**Effective hole mass and volume per atom in crystals of three elements**

The table below lists the effective hole mass and volume per atom of 8 crystals of three elements, all of which I calculated with WC in ABINIT.

| crystal | structure | hole mass (mₑ) | volume per atom (Å³) |
|---|---|---|---|
| CaSiO3 | cubic perovskite | 0.9 | 9.064 |
| HfSiO4 | Cmmm | 1.7 | 10.087 |
| PbTiO3 | Amm2 | 0.5 | 12.356 |
| BaTiO3 | Amm2 | 1.2 | 12.811 |
| TiSnO3 | P4mm | 0.5 | 12.914 |
| TaFeSb | half-Heusler | 0.9 | 17.064 |
| Rb2PtCl6 | Fm-3m | 2.8 | 28.230 |
| LiInTe2 | P3m1 | 0.4 | 29.231 |

I find no clear connection between volume per atom and effective hole mass among these crystals.